The unnamed code was used to compute the band gap, refractive index, volume per atom and birefringence of 6 crystals that contain yttrium with PBEsol. The table collects the results.

```
crystal    structure  band gap (eV)  long-wavelength refractive index  volume per atom (Å³)  birefringence, extraordinary less ordinary index
Y2ScInF12      I-42m          5.503                             1.446                 18.72                                            -0.004
Cs2LiYCl6      Fm-3m          4.841                             1.752                 27.79                                             0.000
Ba2YSbO6       Fm-3m          3.961                             2.083                 14.80                                             0.000
YCuO2           R-3m          2.586                             2.250                 15.05                                            -0.136
NaYS2           R-3m          2.143                             2.319                 22.08                                            -0.309
YV2AlO8          I-4          2.095                             2.375                 10.40                                            -0.144
```

At the top for band gap stands Y2ScInF12, with 5.503 eV. At the bottom stands YV2AlO8, with 2.095 eV. Sort the crystals by band gap, and you get the exact reverse of the order by refractive index. The 3 crystals that contain oxygen have a mean band gap of 2.881 eV. The others average 4.162 eV.